Below are the volume per atom and lattice parameter c of 9 crystals of space group P-4m2. The calculations used optB86b-vdW as implemented in VASP 6.6.1.

```
crystal  volume per atom (Å³)   c (Å)
B2AsN                    9.64  4.3010
ZrGeO4                  10.74  5.4108
Ge3C                    17.64  5.3069
ZnGeP2                  20.30  5.5043
Al2AsP                  21.91  5.5957
ZrHfSe4                 23.67  6.6967
GaAgSe2                 25.01  6.3123
GaAgTe2                 30.77  6.4844
GaInSb2                 32.36  6.3781
```

GaInSb2 has the largest volume per atom in the table, 32.36 Å³, and B2AsN has the smallest volume per atom, 9.64 Å³. Compared pair by pair, the crystal whose volume per atom is larger usually has the larger lattice parameter c too. The tendency does not hold for GaInSb2 and ZrHfSe4. Although GaInSb2 has a larger volume per atom (32.36 Å³ against 23.67 Å³), its lattice parameter c of 6.3781 Å is smaller than the 6.6967 Å of ZrHfSe4.